**Films with (010) faces: mean nearest-neighbour distance and surface energy**

The 11 films with (010) faces in the table below are compared by their mean nearest-neighbour distance and surface energy. Every entry is a calculated value, obtained with PBEsol as implemented in GPAW.

```
crystal        crystal structure    film  mean nearest-neighbour distance (Å)  surface energy (J/m²)
BaCl2(010)                  Pnma   7.0 Å                                 2.99                  0.330
Sn3Te2Se(010)               C2/m  19.7 Å                                 2.94                  0.364
Pt2Te3Se(010)                 Cm   4.0 Å                                 2.52                  0.653
TiO2(010)                   Pbca   4.6 Å                                 1.83                  0.816
Si5C3(010)                    Cm   4.8 Å                                 1.80                  1.280
HfTiCrN3(010)               Imm2   4.3 Å                                 2.08                  1.350
Si3GeC2(010)                  Cc  10.1 Å                                 1.95                  1.499
Ta2NbC3(010)                Immm   8.9 Å                                 2.12                  1.793
WSiGe(010)                    Cm   4.6 Å                                 2.53                  2.073
W2Si3Ge(010)                Cmmm   4.0 Å                                 2.52                  2.366
FeCo(010)                   Cmmm  12.0 Å                                 2.40                  2.650
```

No consistent connection between mean nearest-neighbour distance and surface energy can be read from these values. Averaged over the 3 crystals that contain germanium, the surface energy is 1.979 J/m². For the remainder, the average is 1.155 J/m².